Calculations with PBE in VASP were carried out for 12 crystals that contain nitrogen. The resulting formation energy and mean nearest-neighbour distance are summarized in the table. It should be kept in mind that the mean atomic mass follows from the formula and is not a calculated result.

| crystal | formation energy (eV/atom) | mean atomic mass (u) | mean nearest-neighbour distance (Å) |
|---|---|---|---|
| Hf5CN4 (C2/m) | -1.64 | 96 | 2.25 |
| Ti6CN5 (C2/m) | -1.61 | 31 | 2.12 |
| Hf2Ti2VN5 (R-3m) | -1.56 | 57 | 2.16 |
| YN (zinc blende) | -1.48 | 51 | 2.28 |
| Ta5NbN6 (Cm) | -1.18 | 90 | 2.09 |
| SrGaNO2 (P4/mmm) | -1.03 | 41 | 2.14 |
| Al4AsN3 (Amm2) | -0.79 | 28 | 1.99 |
| HfGeN2 (P4/mmm) | -0.52 | 70 | 2.28 |
| Zr2As3S12N (Pm) | -0.32 | 45 | 2.12 |
| HfGe5N8 (F-43m) | -0.13 | 47 | 1.99 |
| GaIn3N4 (R3m) | 0.01 | 59 | 2.10 |
| GaInSbN (P222_1) | 0.20 | 80 | 2.30 |

When the crystals are compared by formation energy, no consistent pattern in the mean nearest-neighbour distance emerges. Values of the formation energy range from -1.64 eV/atom for Hf5CN4 to 0.20 eV/atom for GaInSbN.